Below are the volume per atom, density and formation energy of 14 crystals of space group Pmn2_1. All values come from PBEsol calculations run in VASP.

```
crystal    volume per atom (Å³)  density (g/cm³)  formation energy (eV/atom)
BaSrO4                     19.0             4.22                      -1.923
SiGe3                      21.9             4.65                       0.021
LaLu2YO6                   13.9             8.07                      -3.582
SiGeO4                      8.6             5.28                      -2.281
NiRuGe2                    13.9             9.10                      -0.345
GaPt2Sb                    17.7            13.66                      -0.520
TiWO5                      13.1             5.64                      -2.520
K3AuSi3Ge                  28.8             3.40                      -0.180
Sn3C                       23.9             6.38                       0.579
ZnCu2PbS4                  20.2             5.43                      -0.372
ZrRuSi2                    15.0             6.89                      -0.754
FePI                       17.4             6.81                      -0.179
InPt2Bi                    19.9            14.87                      -0.309
Al2PBr                     26.7             2.56                      -0.300
```

A larger volume per atom is, as a rule, accompanied by a higher formation energy. BaSrO4 departs from this pattern relative to NiRuGe2. Its volume per atom is larger, 19.0 Å³ against 13.9 Å³, while its formation energy is lower, -1.923 eV/atom against -0.345 eV/atom.

ZnCu2PbS4 compared with FePI gives a second exception. Its volume per atom is larger (20.2 Å³ against 17.4 Å³), and its formation energy is nevertheless lower (-0.372 eV/atom against -0.179 eV/atom). The formation energy is highest for Sn3C (0.579 eV/atom) and lowest for LaLu2YO6 (-3.582 eV/atom). The mean formation energy is -2.577 eV/atom for the 4 crystals that contain oxygen and -0.236 eV/atom for the others.